Films that contain oxygen: surface energy and minimum direct gap

This table covers 9 films that contain oxygen. It shows the surface energy and minimum direct gap of each. The values were computed with PBE+D3(BJ), using CP2K.

\begin{tabular}{lrrrr}
\hline
crystal & crystal structure & film & surface energy (J/m²) & minimum direct gap (eV) \\
\hline
LiGaO2(110) & P4/mmm & 6.4 Å & 0.89 & 0.9 \\
ZnO(10-10) & wurtzite & 8.4 Å & 1.13 & 1.1 \\
GeSnO4(100) & P-42\_1m & 9.2 Å & 1.22 & 1.3 \\
SnO2(100) & rutile & 7.2 Å & 1.40 & 1.4 \\
NaLaO2(11-20) & R-3m & 5.4 Å & 1.47 & 1.7 \\
GeO2(100) & rutile & 8.8 Å & 1.17 & 1.8 \\
CeO2(111) & fluorite & 9.5 Å & 1.01 & 1.9 \\
AlGaO3(10-11) & R-3 & 8.1 Å & 2.10 & 2.6 \\
SiO2(0001) & P3\_221 & 5.5 Å & 2.40 & 3.8 \\
\hline
\end{tabular}

The surface energy ranges from 0.89 J/m² to 2.40 J/m². The low end is LiGaO2(110). The high end is SiO2(0001). Crystals with a higher surface energy mostly have a larger minimum direct gap as well. This is a tendency, not a strict rule. An exception: GeSnO4(100) has a surface energy of 1.22 J/m², above the 1.01 J/m² of CeO2(111). Its minimum direct gap, 1.3 eV, is smaller than the 1.9 eV of CeO2(111).